### Surface energy, mean nearest-neighbour distance and density of states near the Fermi level of films that contain silver

This table gives surface energy, mean nearest-neighbour distance and density of states near the Fermi level for 11 films that contain silver. They were computed in Quantum ESPRESSO 7.5 at the PBEsol level.

```json
[
  {"crystal": "AgW3(010)", "crystal structure": "Cmmm", "film": "4.4 Å", "surface energy (J/m²)": 2.509, "mean nearest-neighbour distance (Å)": 2.5995, "DOS within 0.2 eV of the Fermi level (states/eV per atom)": 1.041},
  {"crystal": "ScAlAg2(110)", "crystal structure": "Heusler", "film": "4.6 Å", "surface energy (J/m²)": 1.311, "mean nearest-neighbour distance (Å)": 2.7375, "DOS within 0.2 eV of the Fermi level (states/eV per atom)": 0.611},
  {"crystal": "Ag3O4(010)", "crystal structure": "P2_1/c", "film": "9.2 Å", "surface energy (J/m²)": 1.060, "mean nearest-neighbour distance (Å)": 2.0078, "DOS within 0.2 eV of the Fermi level (states/eV per atom)": 0.594},
  {"crystal": "Ti2CuAg(110)", "crystal structure": "P4mm", "film": "8.9 Å", "surface energy (J/m²)": 1.913, "mean nearest-neighbour distance (Å)": 2.5953, "DOS within 0.2 eV of the Fermi level (states/eV per atom)": 0.877},
  {"crystal": "ZnAl4Ag2Pd(010)", "crystal structure": "Amm2", "film": "4.5 Å", "surface energy (J/m²)": 1.252, "mean nearest-neighbour distance (Å)": 2.5740, "DOS within 0.2 eV of the Fermi level (states/eV per atom)": 0.517},
  {"crystal": "Al2NiAg(11-20)", "crystal structure": "R-3m", "film": "5.6 Å", "surface energy (J/m²)": 1.430, "mean nearest-neighbour distance (Å)": 2.4680, "DOS within 0.2 eV of the Fermi level (states/eV per atom)": 0.545},
  {"crystal": "BaNiAgP2(100)", "crystal structure": "I-4m2", "film": "4.1 Å", "surface energy (J/m²)": 0.676, "mean nearest-neighbour distance (Å)": 2.4211, "DOS within 0.2 eV of the Fermi level (states/eV per atom)": 0.700},
  {"crystal": "ZrAg(110)", "crystal structure": "P4/nmm", "film": "4.9 Å", "surface energy (J/m²)": 1.600, "mean nearest-neighbour distance (Å)": 2.8087, "DOS within 0.2 eV of the Fermi level (states/eV per atom)": 1.099},
  {"crystal": "LaCoAgGe2(100)", "crystal structure": "I-4m2", "film": "6.3 Å", "surface energy (J/m²)": 1.331, "mean nearest-neighbour distance (Å)": 2.5360, "DOS within 0.2 eV of the Fermi level (states/eV per atom)": 0.781},
  {"crystal": "Ag2F(11-20)", "crystal structure": "CdI2 type", "film": "7.4 Å", "surface energy (J/m²)": 0.806, "mean nearest-neighbour distance (Å)": 2.4154, "DOS within 0.2 eV of the Fermi level (states/eV per atom)": 0.131},
  {"crystal": "AgW2(001)", "crystal structure": "Fmmm", "film": "20.8 Å", "surface energy (J/m²)": 4.072, "mean nearest-neighbour distance (Å)": 2.6938, "DOS within 0.2 eV of the Fermi level (states/eV per atom)": 0.750}
]
```

Crystals with a higher surface energy mostly have a larger mean nearest-neighbour distance as well. The tendency does not hold for Ti2CuAg(110) and ScAlAg2(110). Although the surface energy of Ti2CuAg(110), 1.913 J/m², is higher than that of ScAlAg2(110), 1.311 J/m², its mean nearest-neighbour distance of 2.5953 Å is smaller than the 2.7375 Å of ScAlAg2(110). The mean nearest-neighbour distance is largest for ZrAg(110) (2.8087 Å) and smallest for Ag3O4(010) (2.0078 Å).